## Computed volume per atom and density across crystals that contain molybdenum

Table of volume per atom and density, calculated with PBE in VASP 6.6.1, covering 11 crystals that contain molybdenum. Unlike the other columns, the mean atomic mass follows from the formula alone.

\begin{tabular}{lrrrr}
\hline
crystal & structure & volume per atom (Å³) & density (g/cm³) & mean atomic mass (u) \\
\hline
Li3ScMo2As2O14 & P-1 & 12.40 & 3.844 & 29 \\
Cr3Mo3CN5 & P3m1 & 9.62 & 7.568 & 44 \\
CrMoN2 & R-3m & 9.58 & 7.622 & 44 \\
MnMoCS & P-6m2 & 11.92 & 6.792 & 49 \\
NbMoCN & R3m & 10.89 & 8.191 & 54 \\
ZrMoN2 & P6\_3/mmc & 11.10 & 8.047 & 54 \\
MoC & zinc blende & 12.86 & 6.969 & 54 \\
Co2Mo3Si3 & Cmcm & 13.12 & 7.750 & 61 \\
RuMo4 & I4/mmm & 15.66 & 10.282 & 97 \\
HfMoSe4 & P-4m2 & 22.23 & 7.349 & 98 \\
Mo3Sb7 & Im-3m & 22.53 & 8.405 & 114 \\
\hline
\end{tabular}

Mo3Sb7 has the largest volume per atom, at 22.53 Å³. CrMoN2 has the smallest, at 9.58 Å³. Where the mean atomic mass is higher, the volume per atom tends to be larger as well. Compare NbMoCN with Li3ScMo2As2O14: NbMoCN has the higher mean atomic mass (54 u against 29 u) but the smaller volume per atom (10.89 Å³ against 12.40 Å³). Similar mean atomic mass, different volume per atom: RuMo4 has 97 u and 15.66 Å³, HfMoSe4 has 98 u and 22.23 Å³.